We calculated formation energy and volume per atom for 14 crystals of space group Pmn2_1 with PET-MAD-S 1.6+D3(BJ). UPET was used for all runs. The results are listed below.

```
crystal,formation energy (eV/atom),volume per atom (Å³)
In2SeS,-0.701,25.241
AlInAsP,-0.500,23.766
SbAsS3,-0.282,23.562
WMoTe2Se2,-0.376,23.279
LiAgCl2,-1.363,22.784
Sn2BrN,-0.216,22.632
Ga3As2P,-0.462,21.562
LiSbBr2F2,-1.922,20.737
NbIr2BiS8,-0.652,20.492
CuSbBr2F2,-1.279,19.248
IrSbS,-0.616,19.200
IrPS,-0.890,15.530
RuAsP,-0.601,15.485
LiAgH2,-0.088,10.359
```

For these crystals, the formation energy and the volume per atom appear unrelated. In2SeS has the largest volume per atom in the table, at 25.241 Å³. LiAgH2 has the smallest, at 10.359 Å³.

Calculations of this kind do not show whether all of these crystals can be made. Some exist only on paper.